### Table of band gap and effective hole mass for crystals that contain oxygen

The following table holds results for 12 crystals that contain oxygen, namely their band gap and effective hole mass. These were computed with vdW-DF in SIESTA. The calculations start from structures that were relaxed earlier with r2SCAN. No calculation is involved in the mean atomic mass, which is obtained from the formula.

| crystal | mean atomic mass (u) | band gap (eV) | hole mass (mₑ) |
|---|---|---|---|
| HfTiO4 (R-3m) | 48.39 | 1.58 | 0.66 |
| ZrHfO4 (R-3m) | 55.62 | 3.48 | 0.73 |
| HfSiO4 (R-3m) | 45.10 | 1.83 | 0.97 |
| HfSnO4 (R-3m) | 60.20 | 2.39 | 1.12 |
| LaScAl2O6 (Imm2) | 33.38 | 3.69 | 1.15 |
| YNbO4 (P-4m2) | 40.97 | 1.66 | 1.42 |
| ScInO3 (R32) | 41.55 | 3.11 | 1.47 |
| NbVAg2O6 (Fm-3m) | 45.56 | 0.41 | 1.60 |
| YCrO3 (Pnma) | 37.78 | 1.27 | 2.47 |
| ZrHf3O8 (P1) | 62.89 | 3.93 | 2.48 |
| Ta3VO10 (P1) | 53.84 | 2.01 | 4.00 |
| La3AlO6 (Amm2) | 53.97 | 3.12 | 5.52 |

For these crystals, the band gap does not follow the effective hole mass in any clear way. The 5 crystals that contain hafnium have a mean effective hole mass of 1.19 mₑ, against 2.52 mₑ for the rest. Of the crystals in the table, La3AlO6 has the largest effective hole mass, at 5.52 mₑ, and HfTiO4 has the smallest, at 0.66 mₑ.